# The density of states near the Fermi level and Fermi velocity of crystals that contain tungsten

Using FLEUR, the density of states near the Fermi level and Fermi velocity of 13 crystals that contain tungsten were calculated with WC. The results are set out in the table below. Before these calculations, the structures were relaxed with PBEsol.

| crystal | DOS within 0.2 eV of the Fermi level (states/eV per atom) | mean Fermi velocity (×10⁵ m/s) |
|---|---|---|
| NbWMo (P3m1) | 0.482 | 8.08 |
| WMoC (P3m1) | 0.464 | 6.58 |
| CuW3 (Cu3Au type) | 0.534 | 6.33 |
| WMoN2 (P3m1) | 0.646 | 3.68 |
| W2SiGe (P-6m2) | 0.326 | 4.55 |
| CoW (Pmma) | 0.830 | 4.03 |
| CoW (CsCl type) | 1.799 | 2.85 |
| VW3 (Cmmm) | 0.473 | 6.11 |
| RuW (Pmma) | 1.034 | 3.87 |
| CuW (Pmma) | 0.606 | 4.61 |
| WMoN2 (P-3m1) | 0.431 | 7.45 |
| TaW2 (I4/mmm) | 0.374 | 8.40 |
| WMoGe (R3m) | 0.576 | 3.43 |

There is a tendency for density of states near the Fermi level and Fermi velocity to run in opposite directions: a higher density of states near the Fermi level generally comes with a lower Fermi velocity. An exception is NbWMo: its density of states near the Fermi level is higher than that of W2SiGe (0.482 states/eV per atom against 0.326 states/eV per atom), yet its Fermi velocity is higher (8.08 ×10⁵ m/s against 4.55 ×10⁵ m/s). Another counter-example is provided by CoW (Pmma) and WMoGe. Of the two, CoW (Pmma) has the higher density of states near the Fermi level (0.830 states/eV per atom against 0.576 states/eV per atom), but its Fermi velocity (4.03 ×10⁵ m/s) is higher than that of WMoGe (3.43 ×10⁵ m/s).